Table of mean nearest-neighbour distance and product of resistivity and mean free path for crystals of two elements

The table holds mean nearest-neighbour distance and product of resistivity and mean free path for 13 crystals of two elements. The values come from rev-vdW-DF2 calculations run in VASP.

\begin{tabular}{lrrr}
\hline
crystal & structure & mean nearest-neighbour distance (Å) & resistivity × mean free path (×10⁻¹⁶ Ω m²) \\
\hline
FeSe & rock salt & 2.539 & 5.9 \\
TaW & CsCl type & 2.791 & 6.2 \\
HfN & rock salt & 2.258 & 6.6 \\
ZrN & rock salt & 2.290 & 6.7 \\
TaC & rock salt & 2.233 & 7.0 \\
InRh & CsCl type & 2.785 & 12.0 \\
PdTe2 & CdI2 type & 2.726 & 13.2 \\
ReO3 & ReO3 type & 1.892 & 13.3 \\
NbS2 & R-3m & 2.478 & 13.6 \\
YRh & CsCl type & 2.949 & 14.8 \\
MnS2 & R-3m & 2.318 & 30.0 \\
ZrC & rock salt & 2.348 & 31.4 \\
TaP & WC type & 2.535 & 52.5 \\
\hline
\end{tabular}

The largest product of resistivity and mean free path in the table belongs to TaP (52.5 ×10⁻¹⁶ Ω m²), the smallest to FeSe (5.9 ×10⁻¹⁶ Ω m²). Sorting by mean nearest-neighbour distance gives no recognisable order in product of resistivity and mean free path. Compare ZrN and MnS2: mean nearest-neighbour distance 2.290 Å and 2.318 Å, product of resistivity and mean free path 6.7 ×10⁻¹⁶ Ω m² and 30.0 ×10⁻¹⁶ Ω m². Similar in one, clearly apart in the other.